# Calculated shear modulus, longitudinal speed of sound, Poisson's ratio and density of crystals of space group P4/mmm that contain sulfur

The shear modulus, longitudinal speed of sound, Poisson's ratio and density in this table belong to 15 crystals of space group P4/mmm that contain sulfur and result from calculations with PBEsol in the unnamed code.

| crystal | shear modulus (GPa) | longitudinal speed of sound (km/s) | Poisson's ratio | density (g/cm³) |
|---|---|---|---|---|
| TiSF2 | 53.5 | 7.84 | 0.2773 | 2.8 |
| ZrSF2 | 42.9 | 6.91 | 0.3034 | 3.2 |
| SrCaS2 | 37.6 | 5.75 | 0.2296 | 3.2 |
| HfSF2 | 47.2 | 5.71 | 0.2973 | 5.0 |
| LaSc2S4Cl | 16.1 | 5.25 | 0.3760 | 2.9 |
| LaNdS2 | 44.7 | 4.84 | 0.2702 | 6.1 |
| Cd2SO | 42.1 | 4.80 | 0.3198 | 6.9 |
| LaSc2S4I | 14.5 | 4.67 | 0.3769 | 3.4 |
| Zn2In2Se3S | 34.1 | 4.33 | 0.2985 | 6.3 |
| MgPbSeS | 34.6 | 4.21 | 0.2583 | 6.0 |
| Sn3PbSeS3 | 31.5 | 4.08 | 0.2782 | 6.2 |
| Sn3PbSe2S2 | 31.0 | 3.97 | 0.2776 | 6.4 |
| Sn3PbSe3S | 30.6 | 3.87 | 0.2759 | 6.6 |
| In2SeS | 20.7 | 3.84 | 0.3503 | 6.1 |
| CdPbSeS | 28.9 | 3.69 | 0.2991 | 7.4 |

In general, a higher shear modulus goes with a higher longitudinal speed of sound in this table. MgPbSeS does not fit this tendency: its shear modulus is higher than that of LaSc2S4Cl (34.6 GPa against 16.1 GPa), yet its longitudinal speed of sound is lower, 4.21 km/s against 5.25 km/s. With shear moduli of 42.9 GPa and 42.1 GPa, ZrSF2 and Cd2SO are close in shear modulus, yet their longitudinal speeds of sound (6.91 km/s against 4.80 km/s) are clearly apart. The shear modulus ranges from 14.5 GPa for LaSc2S4I up to 53.5 GPa for TiSF2.